### Aluminium vacancies: calculated outward shift of the neighbours and maximum shift of a host atom

For each of 11 aluminium vacancies, we calculated the outward shift of the neighbours and maximum shift of a host atom with GFN1-xTB, using tblite.

```
crystal      crystal structure                                                               defect  mean outward shift of neighbours (Å)  max. shift of a host atom (Å)
AlInP2                  Pmc2_1                                         Al vacancy, cell of 31 atoms                                  0.02                           0.08
Al4SbP3                     Cm                           Al vacancy (site 4 of 4), cell of 31 atoms                                  0.00                           0.13
Al4Ga2As3P3                 Pm                           Al vacancy (site 2 of 4), cell of 23 atoms                                 -0.07                           0.14
AlGa2As3                    Pm                           Al vacancy (site 2 of 2), cell of 23 atoms                                 -0.09                           0.10
Ga3AlAs4                    Cm  Al vacancy, +1% biaxial strain in the (001) plane, cell of 31 atoms                                 -0.09                           0.10
Al2AsP                    P3m1                  Al vacancy (next to 3 As and 1 P), cell of 31 atoms                                 -0.09                           0.11
Al3As2P                   Imm2                  Al vacancy (next to 2 As and 2 P), cell of 29 atoms                                 -0.12                           0.17
AlGa2As2P                I-4m2                                         Al vacancy, cell of 29 atoms                                 -0.15                           0.15
Al6GaAs6P                   Cm                           Al vacancy (site 6 of 6), cell of 27 atoms                                 -0.15                           0.19
Al3Ga2As5                  R3m                           Al vacancy (site 3 of 3), cell of 29 atoms                                 -0.15                           0.25
Al3GaSbAs2P               Amm2            Al vacancy (next to 2 As, 1 P and 1 Sb), cell of 31 atoms                                 -0.23                           0.82
```

At the two ends of the outward shift of the neighbours range stand the Al vacancy in AlInP2, at the top with 0.02 Å, and the Al vacancy in Al3GaSbAs2P, at the bottom with -0.23 Å. Crystals with a larger outward shift of the neighbours tend to have a smaller maximum shift of a host atom, though not without exceptions. The rule does not hold for every pair. Although the Al vacancy in Al4SbP3 has the larger outward shift of the neighbours (0.00 Å, compared with -0.09 Å for the Al vacancy in AlGa2As3), its maximum shift of a host atom of 0.13 Å is larger than the 0.10 Å of the Al vacancy in AlGa2As3. Likewise, the Al vacancy in Al4Ga2As3P3 has a larger outward shift of the neighbours than the Al vacancy in Ga3AlAs4 (-0.07 Å and -0.09 Å), and yet the maximum shift of a host atom is larger for the Al vacancy in Al4Ga2As3P3, with 0.14 Å as opposed to 0.10 Å for the Al vacancy in Ga3AlAs4. The 7 crystals that contain gallium have a mean outward shift of the neighbours of -0.13 Å, compared with -0.05 Å for the rest.